Volume per atom and density of states near the Fermi level for a set of crystals that contain carbon

The values of volume per atom and density of states near the Fermi level in this table are calculated, not measured. They come from rVV10 runs in the unnamed code for 8 crystals that contain carbon.

| crystal | structure | volume per atom (Å³) | DOS within 0.2 eV of the Fermi level (states/eV per atom) |
|---|---|---|---|
| GePb4C3 | P3m1 | 22.857 | 0.33 |
| GeSn4C3 | R3m | 19.771 | 0.24 |
| Si3Ge2SnC2 | P3m1 | 16.709 | 0.19 |
| Sn2C3 | R-3m | 14.957 | 0.25 |
| Sn2C3 | R3m | 14.868 | 0.20 |
| Si5GeC4 | P3m1 | 13.271 | 0.18 |
| Ge2C3 | R-3m | 11.603 | 0.16 |
| Si2C3 | R-3m | 10.230 | 0.20 |

A higher density of states near the Fermi level usually goes with a larger volume per atom here. This is a tendency, not a strict rule. Compare Si2C3 with Si5GeC4. The density of states near the Fermi level of Si2C3 is higher, at 0.20 states/eV per atom versus 0.18 states/eV per atom. Its volume per atom, at 10.230 Å³ versus 13.271 Å³, is smaller all the same.

The 3 crystals that contain silicon have a mean density of states near the Fermi level of 0.19 states/eV per atom. The others have a mean of 0.24 states/eV per atom. Si2C3 0.20 states/eV per atom, Ge2C3 0.16 states/eV per atom, Sn2C3 (R-3m) 0.25 states/eV per atom: one element is replaced by the one below it in the same group. The density of states near the Fermi level follows no single direction.